For 13 crystals that contain tin, the table gives the mean nearest-neighbour distance and density obtained from rev-vdW-DF2 calculations in VASP. The mean atomic mass is not a calculated result but follows from the formula.

```json
[
  {"crystal": "GeSnSb4Te8 (R-3m)", "mean nearest-neighbour distance (Å)": 3.05, "mean atomic mass (u)": 121.37, "density (g/cm³)": 6.324},
  {"crystal": "SnPb3S4 (P4mm)", "mean nearest-neighbour distance (Å)": 2.82, "mean atomic mass (u)": 108.57, "density (g/cm³)": 7.027},
  {"crystal": "Ge3SnTe4 (Pm)", "mean nearest-neighbour distance (Å)": 2.81, "mean atomic mass (u)": 105.88, "density (g/cm³)": 6.053},
  {"crystal": "Hg3SnS4 (P4/mmm)", "mean nearest-neighbour distance (Å)": 2.76, "mean atomic mass (u)": 106.09, "density (g/cm³)": 8.079},
  {"crystal": "Sn8Se5S3 (Cm)", "mean nearest-neighbour distance (Å)": 2.71, "mean atomic mass (u)": 90.04, "density (g/cm³)": 5.673},
  {"crystal": "Sn6SeS5 (Amm2)", "mean nearest-neighbour distance (Å)": 2.63, "mean atomic mass (u)": 79.29, "density (g/cm³)": 5.350},
  {"crystal": "Ge5Sn3Se8 (Cm)", "mean nearest-neighbour distance (Å)": 2.62, "mean atomic mass (u)": 84.44, "density (g/cm³)": 5.619},
  {"crystal": "MoSn2Se3S3 (Cm)", "mean nearest-neighbour distance (Å)": 2.53, "mean atomic mass (u)": 74.05, "density (g/cm³)": 5.210},
  {"crystal": "TiSnS4 (P-3m1)", "mean nearest-neighbour distance (Å)": 2.51, "mean atomic mass (u)": 49.14, "density (g/cm³)": 3.881},
  {"crystal": "SiGe2Sn (R3m)", "mean nearest-neighbour distance (Å)": 2.49, "mean atomic mass (u)": 73.01, "density (g/cm³)": 4.720},
  {"crystal": "CoSnCl6 (R3)", "mean nearest-neighbour distance (Å)": 2.42, "mean atomic mass (u)": 48.79, "density (g/cm³)": 3.378},
  {"crystal": "Zr2Si3Sn2C3 (P3m1)", "mean nearest-neighbour distance (Å)": 2.14, "mean atomic mass (u)": 54.02, "density (g/cm³)": 5.434},
  {"crystal": "Zn2GeSn3O6 (P4mm)", "mean nearest-neighbour distance (Å)": 2.11, "mean atomic mass (u)": 54.63, "density (g/cm³)": 5.340}
]
```

Of all entries, GeSnSb4Te8 shows the largest mean nearest-neighbour distance and Zn2GeSn3O6 the smallest, with 3.05 Å and 2.11 Å respectively. Taken over the whole table, a larger mean nearest-neighbour distance is mostly found together with a higher mean atomic mass. The tendency does not hold for Zn2GeSn3O6 and TiSnS4. Of the two, Zn2GeSn3O6 has the higher mean atomic mass (54.63 u against 49.14 u), while its mean nearest-neighbour distance is smaller: 2.11 Å against 2.51 Å.